## Calculated defect formation energy and gap between filled and empty levels of hafnium vacancies in crystals that contain sulfur

We calculated the defect formation energy and gap between filled and empty levels of 11 hafnium vacancies in crystals that contain sulfur. The method was PBE+D3(BJ), and the program was VASP. The results are in the table.

| crystal | crystal structure | defect | defect formation energy (eV) | gap between filled and empty levels (eV) |
|---|---|---|---|---|
| Hf2TiS6 | C2/m | Hf vacancy, cell of 26 atoms | 7.917 | 0.0 |
| ZrHfSeS3 | P3m1 | Hf vacancy (next to 6 S), cell of 35 atoms | 7.296 | 0.4 |
| Hf3SnS8 | P-3m1 | Hf vacancy (site 1 of 2), cell of 35 atoms | 7.296 | 0.8 |
| HfS2 | CdI2 type | Hf vacancy, +1.5% biaxial strain in the (0001) plane, cell of 26 atoms | 7.223 | 1.2 |
| HfPtS4 | P2/m | Hf vacancy, +1.6% biaxial strain in the (100) plane, cell of 23 atoms | 7.219 | 0.0 |
| ZrHf2S6 | C2/m | Hf vacancy, cell of 26 atoms | 7.189 | 1.0 |
| HfSnSe3S | P3m1 | Hf vacancy, cell of 23 atoms | 6.994 | 0.0 |
| Hf3SeS5 | Cm | Hf vacancy (next to 4 S and 2 Se), cell of 26 atoms | 6.805 | 1.0 |
| Hf2Se3S | P-3m1 | Hf vacancy (next to 3 S and 3 Se), cell of 35 atoms | 6.618 | 0.1 |
| Zr2Hf2Se7S | Pm | Hf vacancy (next to 1 S and 5 Se), cell of 23 atoms | 6.472 | 0.0 |
| HfSnSe2S2 | P3m1 | Hf vacancy, −3.6% biaxial strain in the (0001) plane, cell of 23 atoms | 6.442 | 0.5 |

No clear pattern connected gap between filled and empty levels with defect formation energy among these crystals.

The defects carried no charge. Their energies assumed atoms were exchanged with the pure elements.